For 17 crystals of space group P6_3/mmc, the table shows density and mean nearest-neighbour distance. These are results of PBE calculations run in VASP 6.6.1.

| crystal | density (g/cm³) | mean nearest-neighbour distance (Å) |
|---|---|---|
| RbMgCl3 | 2.56 | 2.731 |
| CsTiCl3 | 3.33 | 2.750 |
| RbVF3 | 3.54 | 2.283 |
| LiMgSn | 3.73 | 2.954 |
| Al3Cu | 3.74 | 2.526 |
| P2Te | 3.99 | 2.342 |
| Ti3SiC2 | 4.48 | 2.210 |
| NbP | 5.30 | 2.451 |
| Ga2GeC | 6.33 | 2.333 |
| V4InC3 | 6.61 | 2.154 |
| MgAg2 | 6.72 | 2.864 |
| HfSi | 7.16 | 2.623 |
| GdAlHg | 9.15 | 2.895 |
| Mo2N | 9.38 | 2.172 |
| Ag3Au | 12.09 | 2.929 |
| CoPtSi | 12.35 | 2.430 |
| Pt | 20.68 | 2.781 |

The smallest mean nearest-neighbour distance is that of V4InC3, 2.154 Å. The largest is that of LiMgSn, 2.954 Å. In this set, the mean nearest-neighbour distance does not follow the density in any clear way. For V4InC3 and MgAg2 the density is nearly equal, 6.61 g/cm³ against 6.72 g/cm³, whilst the mean nearest-neighbour distance is 2.154 Å against 2.864 Å.